# Calculated density and lattice parameter a for crystals of space group P3m1 that contain iodine

I ran LDA calculations in SIESTA for 11 crystals of space group P3m1 that contain iodine and collected their density and lattice parameter a in the table below.

| crystal | density (g/cm³) | a (Å) |
|---|---|---|
| MgZnSbI | 4.372 | 4.62 |
| MgZnAsI | 4.344 | 4.33 |
| Cd2PI | 5.368 | 4.30 |
| MgZnPI | 3.886 | 4.22 |
| Cu2AuI3 | 7.187 | 4.19 |
| Be2BiI | 5.873 | 4.10 |
| MgIBr | 4.480 | 3.95 |
| NbSbI | 7.424 | 3.63 |
| TaAsI | 9.348 | 3.55 |
| NbPI | 6.336 | 3.53 |
| TaBiI | 10.958 | 3.40 |

MgZnSbI has the largest lattice parameter a in the table, 4.62 Å, and TaBiI has the smallest lattice parameter a, 3.40 Å. Sorting by lattice parameter a roughly reverses the order by density, since larger lattice parameters a tend to come with lower densities. An exception is MgZnSbI: its lattice parameter a is larger than that of MgZnPI (4.62 Å against 4.22 Å), yet its density is higher (4.372 g/cm³ against 3.886 g/cm³). Going down the group in the series MgZnPI 4.22 Å, MgZnAsI 4.33 Å, MgZnSbI 4.62 Å, the lattice parameter a rises at every step. MgZnPI and Cu2AuI3 have nearly the same lattice parameter a (4.22 Å and 4.19 Å) but clearly different densities: 3.886 g/cm³ and 7.187 g/cm³. Taking only the 3 crystals that contain zinc, I get a mean lattice parameter a of 4.39 Å, against 3.83 Å for all other entries.